Below are the calculated mean nearest-neighbour distance and surface energy of 12 films that contain lithium. All values were obtained with PET-MAD-S 1.6 in UPET.

| crystal | crystal structure | film | mean nearest-neighbour distance (Å) | surface energy (J/m²) |
|---|---|---|---|---|
| NaLiAsPN4(100) | I-4 | 4.9 Å | 1.78 | 1.5 |
| LiGe2N3(110) | Cmc2_1 | 14.3 Å | 1.84 | 1.5 |
| NaLiAl2S4(11-20) | P3m1 | 9.6 Å | 2.28 | 0.1 |
| LiCl(11-20) | wurtzite | 5.9 Å | 2.30 | 0.3 |
| Li2BrCl(11-20) | P3m1 | 12.0 Å | 2.36 | 0.2 |
| Li2LuBiS4(010) | C2/m | 7.7 Å | 2.46 | 0.7 |
| LiSiGe(11-20) | R3m | 11.6 Å | 2.47 | 1.1 |
| Li2Ga4PtRh(10-10) | R-3m | 6.3 Å | 2.55 | 1.2 |
| LiAg3Br4(010) | C2/m | 8.2 Å | 2.58 | 0.2 |
| LiCdAs(110) | half-Heusler | 8.9 Å | 2.65 | 0.6 |
| LiAg3(10-11) | P6_3/mmc | 10.1 Å | 2.77 | 0.9 |
| Li2MgTl(110) | Heusler | 7.1 Å | 2.83 | 0.7 |

The mean nearest-neighbour distance and the surface energy show no clear relation in this table. Li2Ga4PtRh(10-10) and LiAg3Br4(010) have nearly the same mean nearest-neighbour distance (2.55 Å and 2.58 Å), but their surface energy differs clearly: 1.2 J/m² against 0.2 J/m².